The Poisson's ratio, Debye temperature and elastic constant C12 of crystals that contain nitrogen from calculation

This table covers 11 crystals that contain nitrogen. For each of them it gives the Poisson's ratio, Debye temperature and elastic constant C12. The values come from MACE-MPA-0 calculations run in MACE.

| crystal | structure | Poisson's ratio | elastic Debye temperature (K) | C12 (GPa) |
|---|---|---|---|---|
| TiNb2MoN4 | P-3m1 | 0.300 | 702.9 | 233 |
| Ti4NbN5 | I4/mmm | 0.260 | 764.0 | 230 |
| TiVCN | P4mm | 0.245 | 853.5 | 227 |
| ZrHfN2 | P4/mmm | 0.298 | 504.2 | 225 |
| TiMoCN | P3m1 | 0.338 | 630.6 | 199 |
| Zr2HfN3 | P-3m1 | 0.286 | 541.2 | 164 |
| Sc2AlGa2N5 | R-3m | 0.276 | 705.4 | 141 |
| Y4AlN5 | R-3m | 0.280 | 547.0 | 126 |
| AlGa5N6 | R3 | 0.234 | 629.8 | 106 |
| Y6AlGaN8 | P3m1 | 0.339 | 361.3 | 102 |
| YInN2 | R-3m | 0.281 | 443.2 | 99 |

Sorted by Debye temperature, the table starts with Y6AlGaN8 at 361.3 K. It ends with TiVCN at 853.5 K. The table shows a tendency. A higher elastic constant C12 usually comes with a higher Debye temperature.

An exception appears with ZrHfN2 and Sc2AlGa2N5. With 225 GPa, ZrHfN2 has the higher elastic constant C12, while Sc2AlGa2N5 has 141 GPa. The Debye temperature of ZrHfN2, 504.2 K, is lower than the 705.4 K of Sc2AlGa2N5. The mean Debye temperature is 450.5 K for the 3 crystals that contain yttrium. For the rest it is 666.5 K. A similar elastic constant C12 does not imply a similar Debye temperature. TiVCN has 227 GPa and ZrHfN2 has 225 GPa. The Debye temperatures are 853.5 K and 504.2 K.